Worked example with films with (11-20) faces and their surface energy and mean nearest-neighbour distance

In this example we computed the surface energy and mean nearest-neighbour distance of 15 films with (11-20) faces. Every calculation used PET-OMAD-S and was run in UPET.

```
crystal,crystal structure,film,surface energy (J/m²),mean nearest-neighbour distance (Å)
AlGaAsN(11-20),R3m,3.6 Å,0.295,1.98
CdSnO3(11-20),R-3,8.2 Å,1.131,2.07
Be3HgSe2S2(11-20),R3m,3.6 Å,0.228,2.12
NbN(11-20),WC type,7.4 Å,2.838,2.12
Zn2SeS(11-20),R3m,7.8 Å,0.417,2.30
TaS(11-20),WC type,9.8 Å,1.287,2.47
RuMo(11-20),WC type,4.2 Å,2.850,2.52
CuIr(11-20),R-3m,8.0 Å,2.603,2.54
Ga3Sb2As(11-20),P3m1,8.6 Å,0.505,2.54
TiAl(11-20),WC type,4.3 Å,1.673,2.68
BiP(11-20),R3m,8.1 Å,0.445,2.69
BaSi2(11-20),CdI2 type,12.2 Å,0.523,2.71
MgCdTe2(11-20),R3m,11.6 Å,0.304,2.76
BiSb(11-20),R3m,6.7 Å,0.594,2.90
NaBiTe2(11-20),R3m,10.5 Å,0.011,2.92
```

Looking down the surface energy column, we found the largest value for RuMo(11-20) (2.850 J/m²) and the smallest for NaBiTe2(11-20) (0.011 J/m²). We looked for a trend between the mean nearest-neighbour distance and the surface energy and did not find one in this table. With a mean nearest-neighbour distance of 2.52 Å, RuMo(11-20) was almost level with Ga3Sb2As(11-20) at 2.54 Å. The surface energy, however, was 2.850 J/m² for RuMo(11-20) and 0.505 J/m² for Ga3Sb2As(11-20).